Calculated values of elastic constant C12 and product of resistivity and mean free path for 14 crystals of the Cu3Au type that contain palladium are collected in the table. All calculations used PBE and were run in VASP.

```
crystal	C12 (GPa)	resistivity × mean free path (×10⁻¹⁶ Ω m²)
PdPt3	202.9	4.21
Pd3Rh	161.0	4.23
Pd3Pt	171.2	4.50
Pd3Ir	174.2	4.61
Co3Pd	150.9	6.01
CoPd3	144.0	6.54
AuPd3	144.3	7.00
Cu3Pd	128.3	8.20
MgPd3	117.2	8.30
Au3Pd	138.6	9.92
ScPd3	118.7	11.71
FePd3	141.2	12.25
LaPd3	81.0	19.24
TiPd3	137.1	31.49
```

The product of resistivity and mean free path broadly decreases as the elastic constant C12 increases across the table. FePd3 is an exception: its elastic constant C12 is higher than that of Cu3Pd (141.2 GPa against 128.3 GPa), yet its product of resistivity and mean free path is larger (12.25 ×10⁻¹⁶ Ω m² against 8.20 ×10⁻¹⁶ Ω m²). PdPt3 has the highest elastic constant C12 in the table, at 202.9 GPa, and LaPd3 the lowest, at 81.0 GPa.